Crystals that contain phosphorus and their calculated volume per atom and formation energy

Calculations with VASP 6.6.1 at the PBEsol level supply the volume per atom and formation energy of the 10 crystals that contain phosphorus assembled in the table.

| crystal | structure | volume per atom (Å³) | formation energy (eV/atom) |
|---|---|---|---|
| BaZrPI | R3m | 28.2 | −1.18 |
| Zr4GeP7 | Pm | 16.5 | −1.05 |
| Li4PCl | R-3m | 17.7 | −0.97 |
| Ga2InP3 | I-4m2 | 21.8 | −0.32 |
| LiTaAlP3 | Ama2 | 19.3 | −0.31 |
| Ga2In2As3P | Cm | 24.7 | −0.22 |
| Ga3SbPN | Cm | 18.9 | −0.16 |
| SbPS4 | I-4 | 23.0 | −0.15 |
| In8AsP7 | R3 | 23.3 | −0.10 |
| GaIn3P4 | I422 | 19.4 | 0.25 |

Knowing the formation energy of a crystal in this set says little about its volume per atom, since the two vary without any evident pattern. Averaged over the 4 crystals that contain indium, the formation energy is −0.10 eV/atom, while the other crystals average −0.64 eV/atom. At one end of the range of formation energies stands GaIn3P4 with 0.25 eV/atom, at the other BaZrPI with −1.18 eV/atom.